### Maximum gap near the Fermi level, change in volume per atom and distance to the site's neighbours of point defects in crystals that contain gallium, computed values

The table below lists the maximum gap near the Fermi level, change in volume per atom and distance to the site's neighbours of 11 point defects in crystals that contain gallium, all calculated with SCAN in GPAW.

```
crystal,crystal structure,defect,max. gap near the Fermi level (eV),change in volume (%),mean distance to neighbours (Å)
GaInN2,Pmn2_1,25% S,0.3,18.84,2.437
GaIn3P4,Amm2,25% Se,0.3,6.81,2.653
Ga2In5P7,Imm2,"Pb-doped, cell of 28 atoms",0.6,1.70,2.696
Ga2AsP,R3m,12.5% Si,0.8,-0.52,2.353
GaN,rock salt,6.25% Co,0.9,-0.99,2.057
GaP,I-4m2,"25% Sn, +2.4% biaxial strain in the (001) plane",1.2,5.42,2.596
Al2GaN3,P3m1,"Hg-doped, cell of 24 atoms",1.7,3.10,2.191
Sc2Al3GaN6,Amm2,16.7% C,1.8,2.30,2.144
Ga3AlN4,P-43m,16.7% Sn,2.0,5.29,2.082
AlGa2N3,I-4m2,"Sn-doped, cell of 30 atoms",2.3,3.60,2.095
Zn2Al3GaO8,R-3m,"Cu-doped, cell of 28 atoms",2.7,0.02,1.963
```

The 5 crystals that contain aluminium have a mean maximum gap near the Fermi level of 2.1 eV, while the remaining ones average 0.7 eV. There is a general tendency for the distance to the site's neighbours to be smaller in crystals whose maximum gap near the Fermi level is larger. Sc2Al3GaN6 with 16.7% C and GaN with 6.25% Co go against this: Sc2Al3GaN6 with 16.7% C has the larger maximum gap near the Fermi level of the two (1.8 eV against 0.9 eV), yet its distance to the site's neighbours is larger (2.144 Å against 2.057 Å). Another case of this kind is found in GaP with 25% Sn and Ga2AsP with 12.5% Si. At 1.2 eV, the maximum gap near the Fermi level of GaP with 25% Sn is larger than the 0.8 eV of Ga2AsP with 12.5% Si, but the distance to the site's neighbours of GaP with 25% Sn, 2.596 Å, is larger than the 2.353 Å of Ga2AsP with 12.5% Si.